# Calculated Debye temperature, elastic constant C13 and mean nearest-neighbour distance of crystals that contain lanthanum

This table holds calculated Debye temperature, elastic constant C13 and mean nearest-neighbour distance for 18 crystals that contain lanthanum. I ran the calculations in MACE 0.3.16 at the MACE-MPA-0+D3(BJ) level.

```
crystal,structure,elastic Debye temperature (K),C13 (GPa),mean nearest-neighbour distance (Å)
LaYS3,P3m1,231.5,58,2.7756
CsLaAu4O8,I-4,255.9,80,2.1193
La2MnCdO6,R-3,261.8,88,2.0462
LaGaBi2O6,R3,281.0,77,2.1321
La2SnPbO6,R-3,297.2,40,2.1938
La2TiPbO6,R-3,311.3,53,2.1090
LaIn2SbO6,P-3m1,365.8,93,2.1830
LaGaB2O6,R3,379.7,71,1.5492
BaLaGaO4,I4mm,403.0,98,2.1645
La2ZnO4,I4/mmm,407.1,107,2.1378
NaLaHf2O6,P4/mmm,455.5,112,2.1992
LaTaGe2O8,I-4m2,464.0,132,1.8498
NaLaZr2O6,P4/mmm,504.1,109,2.2278
LaTaSiGeO8,I-4m2,521.1,138,1.7940
LaTi2AgO6,P4/mmm,543.5,145,2.0942
La2ZnSiO6,P4/mmm,545.2,118,1.9950
LaAlO3,R-3c,603.6,100,2.0249
LaScAl2O6,R3,683.5,91,1.9661
```

As a rule, the elastic constant C13 and the Debye temperature rise together in this table, though not in every case. The tendency does not hold for NaLaHf2O6 and LaScAl2O6. The elastic constant C13 of NaLaHf2O6 is higher (112 GPa against 91 GPa), but its Debye temperature (455.5 K) is lower than that of LaScAl2O6 (683.5 K). In this table the highest Debye temperature belongs to LaScAl2O6, with 683.5 K, and the lowest Debye temperature to LaYS3, with 231.5 K.